**Calculated effective electron masses for crystals of two elements**

The table gives effective electron masses of 16 crystals of two elements. These are calculated values, obtained with LDA in GPAW. Before these calculations, the structures were relaxed with PBE+D3(BJ). Mean atomic mass comes from the chemical formula, not from the calculations.

\begin{tabular}{lrrr}
\hline
crystal & structure & electron mass (mₑ) & mean atomic mass (u) \\
\hline
SnS2 & CdI2 type & 0.4 & 60.9 \\
BeCl2 & Ibam & 0.4 & 26.6 \\
MgI2 & CdI2 type & 0.2 & 92.7 \\
MgCl2 & Ibam & 0.6 & 31.7 \\
ZrS2 & CdI2 type & 0.5 & 51.8 \\
HgSe & P3\_221 & 1.5 & 139.8 \\
PbI2 & CdI2 type & 0.3 & 153.7 \\
HfCl4 & P2/c & 2.6 & 64.1 \\
HfS2 & CdI2 type & 0.5 & 80.9 \\
HgS & P3\_221 & 0.9 & 116.3 \\
BeI2 & Ibam & 0.4 & 87.6 \\
InSe & C2/m & 0.2 & 96.9 \\
WSe2 & P6\_3/mmc & 0.4 & 113.9 \\
AlCl3 & C2/m & 1.0 & 33.3 \\
CdCl2 & Ibam & 0.5 & 61.1 \\
SnCl4 & P2/c & 0.7 & 52.1 \\
\hline
\end{tabular}

Knowing the mean atomic mass of a crystal in this table does not help predict its effective electron mass.